## Table of density and Fermi velocity for crystals of space group Pmma

Each of the 9 crystals of space group Pmma in the table was calculated with PBEsol in the unnamed plane-wave code, and the rows give the resulting density and Fermi velocity.

\begin{tabular}{lrr}
\hline
crystal & density (g/cm³) & mean Fermi velocity (×10⁵ m/s) \\
\hline
IrW & 21.2 & 5.888 \\
PtMo & 16.2 & 3.781 \\
CuW & 15.1 & 4.588 \\
VPt & 14.8 & 3.193 \\
TiIr & 13.6 & 4.141 \\
TiPt & 13.3 & 3.421 \\
NiMo & 10.1 & 3.245 \\
FeNi & 8.8 & 2.987 \\
TiPd & 8.5 & 2.967 \\
\hline
\end{tabular}

The highest density in this set belongs to IrW (21.2 g/cm³) and the lowest to TiPd (8.5 g/cm³). Crystals with a higher density tend to have a higher Fermi velocity as well. The density of VPt is higher than that of TiPt, 14.8 g/cm³ compared with 13.3 g/cm³, and still its Fermi velocity is lower: 3.193 ×10⁵ m/s for VPt, 3.421 ×10⁵ m/s for TiPt.